We ran PBE+D3(BJ) calculations in VASP 6.6.1 for 10 sulfur vacancies, and the table gives their maximum atomic spin moment and density of states near the Fermi level.

| crystal | crystal structure | defect | max. spin moment of an atom (μB) | DOS within 0.4 eV of the Fermi level (states/eV per atom) |
|---|---|---|---|---|
| GeSeS | P3m1 | S vacancy (site 2 of 2), cell of 23 atoms | 0.01 | 0.22 |
| NbVW2S8 | Pmm2 | S vacancy (site 4 of 4), cell of 23 atoms | 0.00 | 0.24 |
| VWS4 | P-6m2 | S vacancy (next to 3 V), cell of 23 atoms | 0.00 | 0.25 |
| VMoS4 | P-3m1 | S vacancy (site 4 of 4), cell of 47 atoms | 0.73 | 0.31 |
| ScVSe2S2 | P3m1 | S vacancy (next to 3 Sc), cell of 23 atoms | 0.86 | 0.44 |
| VS2 | P6_3/mmc | S vacancy, cell of 23 atoms | 0.73 | 0.48 |
| V2W2Te3S5 | Cm | S vacancy (site 2 of 5), cell of 23 atoms | 0.49 | 0.52 |
| TaFeS4 | P-6m2 | S vacancy (next to 3 Ta), cell of 23 atoms | 1.47 | 0.52 |
| VSeS | P-6m2 | S vacancy (site 1 of 2), cell of 35 atoms | 0.77 | 0.54 |
| V2TeSeS2 | P3m1 | S vacancy (site 3 of 4), cell of 35 atoms | 0.83 | 0.67 |

The maximum atomic spin moment and the density of states near the Fermi level tend to rise together: a larger maximum atomic spin moment usually comes with a higher density of states near the Fermi level. The S vacancy in ScVSe2S2 and the S vacancy in V2W2Te3S5 go against this. The maximum atomic spin moment is 0.86 μB for the S vacancy in ScVSe2S2 and 0.49 μB for the S vacancy in V2W2Te3S5, while the density of states near the Fermi level is 0.44 states/eV per atom for the S vacancy in ScVSe2S2 and 0.52 states/eV per atom for the S vacancy in V2W2Te3S5, so the S vacancy in ScVSe2S2 has the lower density of states near the Fermi level despite its larger maximum atomic spin moment. Of all entries, the S vacancy in V2TeSeS2 has the highest density of states near the Fermi level (0.67 states/eV per atom) and the S vacancy in GeSeS the lowest density of states near the Fermi level (0.22 states/eV per atom).